**Point defects in crystals that contain magnesium: distance to the site's neighbours, change in volume per atom and density of states near the Fermi level**

For 12 point defects in crystals that contain magnesium, the distance to the site's neighbours, change in volume per atom and density of states near the Fermi level were calculated with PBE using VASP, and the results are collected in the table below.

```
crystal     crystal structure                                                             defect  mean distance to neighbours (Å)  change in volume (%)  DOS within 0.4 eV of the Fermi level (states/eV per atom)
MgAlAg2               Heusler                                         Pd-doped, cell of 32 atoms                             2.75                -0.727                                                       0.24
Mg2CuAgAs2              P-4m2                                         Pb-doped, cell of 24 atoms                             2.92                 2.882                                                       0.17
Mg7Ti                   P-6m2                                         Ag-doped, cell of 24 atoms                             3.09                -1.725                                                       0.69
Mg5In2                   C2/m                                                           12.5% Ga                             2.97                -1.447                                                       0.37
SrMg2                P6_3/mmc                                                             25% Zr                             3.63                -8.739                                                       0.94
LiMg3Ag4                Im-3m                                         Al-doped, cell of 32 atoms                             2.81                -0.237                                                       0.31
LiMg2Pt                  R-3m  In-doped, +2% biaxial strain in the (111) plane, cell of 32 atoms                             2.90                 0.869                                                       0.35
MgCdSn2Se4               Cmmm                                                           12.5% Cl                             3.04                 2.122                                                       0.16
MgHgPtSi               P6_3mc                                         Al-doped, cell of 32 atoms                             2.87                 3.793                                                       0.36
Mg2Pt            antifluorite                                         Sn-doped, cell of 24 atoms                             2.70                 0.866                                                       0.36
MgCd                     P3m1                 8.33% In, +1.5% biaxial strain in the (0001) plane                             3.21                 1.085                                                       0.38
Mg2Mn2N                  Cmmm                                         Cu-doped, cell of 30 atoms                             2.88                -0.811                                                       0.59
```

- SrMg2 with 25% Zr has the highest density of states near the Fermi level in the table, at 0.94 states/eV per atom, whereas the lowest density of states near the Fermi level belongs to MgCdSn2Se4 with 12.5% Cl, at 0.16 states/eV per atom.
- There is a general tendency for the change in volume per atom to fall as the density of states near the Fermi level rises: a higher density of states near the Fermi level mostly goes with a smaller change in volume per atom.
- MgCd with 8.33% In and Pd-doped MgAlAg2 go against this tendency. The density of states near the Fermi level is higher for MgCd with 8.33% In (0.38 states/eV per atom) than for Pd-doped MgAlAg2 (0.24 states/eV per atom), whereas the change in volume per atom of MgCd with 8.33% In, 1.085 %, is larger than that of Pd-doped MgAlAg2, -0.727 %.